## Net spin moments per atom for a set of crystals of three elements

Calculated net spin moments per atom are given for 8 crystals of three elements. The calculations used HSEsol and were run in the unnamed plane-wave code. Structures were taken from a prior relaxation with PBEsol. Unlike the other columns, the mean atomic mass is obtained from the formula and not computed.

```
crystal,net moment per atom (μB),mean atomic mass (u)
NiWO4 (P2/c),0.3,51.1
Cr2CoO4 (spinel),0.4,32.4
NbCrO4 (Pmn2_1),0.5,34.8
ZrVO4 (Pmc2_1),0.2,34.4
K2OsBr6 (Fm-3m),0.2,83.1
LiCrF4 (P2/m),0.5,22.5
CaRuO3 (Imma),0.4,37.8
TiCuF6 (P-1),0.1,28.2
```

Within this set, the net spin moment per atom does not follow the mean atomic mass in any evident way.